# How point defects in crystals that contain nickel compare: distance to the site's neighbours, change in volume per atom and density of states near the Fermi level

We calculated the distance to the site's neighbours, change in volume per atom and density of states near the Fermi level of 8 point defects in crystals that contain nickel. The method was TPSS, and the program was VASP. The results fill the table below.

```json
[
  {"crystal": "NiPd", "crystal structure": "R-3m", "defect": "25% In", "mean distance to neighbours (Å)": 2.670, "change in volume (%)": 3.71, "DOS within 0.4 eV of the Fermi level (states/eV per atom)": 1.2},
  {"crystal": "CoNi4Si10", "crystal structure": "I4/mmm", "defect": "10% As", "mean distance to neighbours (Å)": 2.614, "change in volume (%)": 3.26, "DOS within 0.4 eV of the Fermi level (states/eV per atom)": 0.3},
  {"crystal": "AlNiCuMo", "crystal structure": "P4mm", "defect": "25% Ag", "mean distance to neighbours (Å)": 2.734, "change in volume (%)": 3.21, "DOS within 0.4 eV of the Fermi level (states/eV per atom)": 0.6},
  {"crystal": "NiSi2", "crystal structure": "I4/mmm", "defect": "Mn-doped, −0.75% biaxial strain in the (001) plane, cell of 24 atoms", "mean distance to neighbours (Å)": 2.285, "change in volume (%)": -0.96, "DOS within 0.4 eV of the Fermi level (states/eV per atom)": 0.2},
  {"crystal": "ScNi3", "crystal structure": "Cu3Au type", "defect": "16.7% Co", "mean distance to neighbours (Å)": 2.597, "change in volume (%)": 0.13, "DOS within 0.4 eV of the Fermi level (states/eV per atom)": 0.9},
  {"crystal": "Al3CoNiRu", "crystal structure": "P3m1", "defect": "25% Pd", "mean distance to neighbours (Å)": 2.554, "change in volume (%)": 0.75, "DOS within 0.4 eV of the Fermi level (states/eV per atom)": 0.5},
  {"crystal": "AlNi", "crystal structure": "CsCl type", "defect": "Bi-doped, cell of 32 atoms", "mean distance to neighbours (Å)": 2.747, "change in volume (%)": 5.83, "DOS within 0.4 eV of the Fermi level (states/eV per atom)": 0.4},
  {"crystal": "NiSnSb2", "crystal structure": "R3m", "defect": "Fe-doped, cell of 28 atoms", "mean distance to neighbours (Å)": 2.462, "change in volume (%)": -2.96, "DOS within 0.4 eV of the Fermi level (states/eV per atom)": 0.6}
]
```

Bi-doped AlNi has the largest change in volume per atom in the table, at 5.83 %. Fe-doped NiSnSb2 has the smallest, at −2.96 %. The change in volume per atom and the distance to the site's neighbours tend to rise together. Where the change in volume per atom is larger, the distance to the site's neighbours is usually larger too. NiPd with 25% In and AlNiCuMo with 25% Ag go against the trend. The change in volume per atom is 3.71 % for NiPd with 25% In and 3.21 % for AlNiCuMo with 25% Ag. But the distance to the site's neighbours is 2.670 Å for NiPd with 25% In and 2.734 Å for AlNiCuMo with 25% Ag, so it is smaller for NiPd with 25% In. The 3 crystals that contain aluminium have a mean change in volume per atom of 3.26 %. The others average 0.64 %.